**Surface energy and maximum atomic spin moment across a set of films that contain copper**

Below, 9 films that contain copper are compared by their surface energy and maximum atomic spin moment, each calculated with PBEsol as implemented in GPAW 26.7.0.

```json
[
  {"crystal": "CoCu2(311)", "crystal structure": "fluorite", "film": "8.2 Å", "surface energy (J/m²)": -0.33, "max. spin moment of an atom (μB)": 1.73},
  {"crystal": "CoCuPt(11-20)", "crystal structure": "P3m1", "film": "6.6 Å", "surface energy (J/m²)": 2.21, "max. spin moment of an atom (μB)": 1.92},
  {"crystal": "FeCu(110)", "crystal structure": "P4/mmm", "film": "3.5 Å", "surface energy (J/m²)": 2.15, "max. spin moment of an atom (μB)": 2.67},
  {"crystal": "Co2NiCu2(001)", "crystal structure": "Immm", "film": "18.6 Å", "surface energy (J/m²)": 3.22, "max. spin moment of an atom (μB)": 1.79},
  {"crystal": "MnInCu4(10-10)", "crystal structure": "P6_3mc", "film": "4.2 Å", "surface energy (J/m²)": 1.55, "max. spin moment of an atom (μB)": 3.81},
  {"crystal": "Co2Cu2Ag(001)", "crystal structure": "C2/m", "film": "4.3 Å", "surface energy (J/m²)": 2.93, "max. spin moment of an atom (μB)": 1.81},
  {"crystal": "Mn2AlCu(110)", "crystal structure": "Pmmm", "film": "4.3 Å", "surface energy (J/m²)": 1.90, "max. spin moment of an atom (μB)": 3.11},
  {"crystal": "Rb2CuBr2Cl2(110)", "crystal structure": "Cmce", "film": "9.8 Å", "surface energy (J/m²)": 0.16, "max. spin moment of an atom (μB)": 0.47},
  {"crystal": "Ni2Cu2Ru(001)", "crystal structure": "C2/m", "film": "12.2 Å", "surface energy (J/m²)": 2.10, "max. spin moment of an atom (μB)": 0.76}
]
```

Within this table, the maximum atomic spin moment and the surface energy show no clear relation to each other.